Computed density and volume per atom of crystals that contain nickel

Here we have 7 crystals that contain nickel. Their density and volume per atom were computed with PBEsol, using VASP 6.6.1.

| crystal | structure | density (g/cm³) | volume per atom (Å³) |
|---|---|---|---|
| FeNiB | Fmmm | 8.101 | 8.56 |
| ZnNiO2 | Cm | 5.732 | 11.30 |
| Ni2PtMo3 | Cmmm | 12.284 | 13.53 |
| Ni2SeS | R-3m | 6.981 | 13.58 |
| NiS3 | Pmmm | 4.644 | 13.84 |
| NiCuSe2S2 | P2/m | 5.708 | 16.69 |
| NiGe3S4 | Pmmm | 4.985 | 16.86 |

For most of these crystals, a higher density goes along with a smaller volume per atom. The tendency does not hold for Ni2PtMo3 and FeNiB. The density is 12.284 g/cm³ for Ni2PtMo3 and 8.101 g/cm³ for FeNiB, while the volume per atom is 13.53 Å³ and 8.56 Å³ respectively, so the volume per atom of Ni2PtMo3 is larger. Density depends on both mass and volume. For Ni2PtMo3 the larger volume per atom is outweighed by heavier atoms, 100.1 u on average compared with 41.8 u for FeNiB, so Ni2PtMo3 ends up denser. If we split the table, the 4 crystals that contain sulfur average 5.580 g/cm³ in density, the remaining ones 8.706 g/cm³. Although ZnNiO2 and NiCuSe2S2 share nearly the same density, 5.732 g/cm³ and 5.708 g/cm³, their volumes per atom of 11.30 Å³ and 16.69 Å³ are clearly different. Looking at the density, Ni2PtMo3 sits at the top with 12.284 g/cm³, while NiS3 is at the bottom with 4.644 g/cm³.